This table contains calculated values of the density and volume per atom for 13 elemental crystals. The calculations were made with r2SCAN in VASP.

```
crystal        density (g/cm³)  volume per atom (Å³)
Y (hcp)                    4.4                  33.5
Y (P6_3/mmc)               4.4                  33.4
Pb (Pm-3m)                10.4                  33.2
In (bcc)                   7.2                  26.6
Au (P-1)                  18.4                  17.8
W (fcc)                   18.8                  16.3
Al (bcc)                   2.8                  16.1
Re (P6_3/mmc)             21.0                  14.7
Tc (hcp)                  11.3                  14.2
Rh (P6_3/mmc)             12.4                  13.8
O (P2/c)                   2.2                  11.9
Cu (P6_3/mmc)              9.2                  11.5
C (Pm-3n)                  2.7                   7.3
```

The highest density in the table is found for Re (21.0 g/cm³), the lowest for O (2.2 g/cm³). No systematic connection between the density and the volume per atom can be made out from the values listed. Density is obtained as the mean atomic mass divided by the volume per atom. With the mass in u and the volume in Å³, the quotient is multiplied by 1.6605 to give g/cm³.